Results for crystals of space group Pnma: minimum optical phonon frequency and volume per atom

For 7 crystals of space group Pnma, the minimum optical phonon frequency and volume per atom were computed with VASP 6.6.1 using PBEsol. The values are collected in the table below.

```
crystal  min. optical phonon at Γ (cm⁻¹)  volume per atom (Å³)
LaLuSe3                             27.5                 26.44
MgCuP                               73.8                 14.47
TiPtSi                              77.5                 14.54
NiB                                179.4                  7.87
NiSi                               155.7                 11.81
ZrPtSi                              79.7                 16.07
Mg2Ge                               60.7                 19.87
```

Of the crystals listed, LaLuSe3 has the largest volume per atom, at 26.44 Å³, and NiB the smallest, at 7.87 Å³. A larger volume per atom generally goes along with a lower minimum optical phonon frequency in this table. A comparison of ZrPtSi with MgCuP runs the other way. With 16.07 Å³ against 14.47 Å³, the volume per atom of ZrPtSi is larger, while its minimum optical phonon frequency, 79.7 cm⁻¹ against 73.8 cm⁻¹, is higher.